### Crystals of space group C2/m that contain nitrogen compared by formation energy, mean nearest-neighbour distance and minimum direct gap

None of the values in this table are measured. The formation energy, mean nearest-neighbour distance and minimum direct gap of these 8 crystals of space group C2/m that contain nitrogen come from rev-vdW-DF2 calculations carried out in VASP.

| crystal | formation energy (eV/atom) | mean nearest-neighbour distance (Å) | minimum direct gap (eV) |
|---|---|---|---|
| AlPN2 | -0.632 | 1.72 | 1.6 |
| GaB2N3 | -0.746 | 1.50 | 2.4 |
| GaB3N4 | -0.757 | 1.51 | 1.8 |
| B2SbN3 | -0.432 | 1.56 | 0.7 |
| FeTe2C2N2 | 0.298 | 1.53 | 0.8 |
| B2PN | -0.291 | 1.56 | 1.1 |
| GaBN2 | -0.515 | 1.55 | 2.4 |
| B3PN2 | -0.578 | 1.51 | 1.1 |

A larger minimum direct gap usually goes with a lower formation energy in this table. This is a tendency, and it has exceptions. A counterexample is GaBN2, which has a larger minimum direct gap than AlPN2 (2.4 eV against 1.6 eV) and still a formation energy that is higher (-0.515 eV/atom against -0.632 eV/atom). The highest formation energy in the table belongs to FeTe2C2N2, at 0.298 eV/atom, and the lowest to GaB3N4, at -0.757 eV/atom.